Below are calculated band gaps for 7 crystals of three elements. The method throughout is DD-r2SCANH, and the code is VASP. Before these calculations, all structures had been relaxed with r2SCAN+rVV10. Unlike the other columns, the mean atomic mass is simply worked out from the formula.

| crystal | structure | band gap (eV) | mean atomic mass (u) |
|---|---|---|---|
| HCCl2 | P2_1/c | 8.74 | 20.98 |
| GaB2N3 | Amm2 | 5.27 | 22.23 |
| SiHCl2 | P2_1/c | 7.69 | 25.00 |
| Ga5BN6 | P-62m | 3.49 | 36.96 |
| Ge2SeS | Pmc2_1 | 1.61 | 64.07 |
| PbHCl2 | P2_1/c | 2.03 | 69.78 |
| Pb2SeS | P4mm | 0.73 | 131.36 |

No crystal in the table has a band gap above that of HCCl2 (8.74 eV) or below that of Pb2SeS (0.73 eV). If you sort by mean atomic mass, you will see the band gap fall as the mean atomic mass rises for most of the crystals, though not for every one. An exception to watch for is SiHCl2. Its mean atomic mass of 25.00 u is above the 22.23 u of GaB2N3, and still its band gap (7.69 eV) is larger than that of GaB2N3 (5.27 eV). For the 3 entries that contain chlorine, the mean band gap comes to 6.15 eV. For all other entries it is 2.77 eV.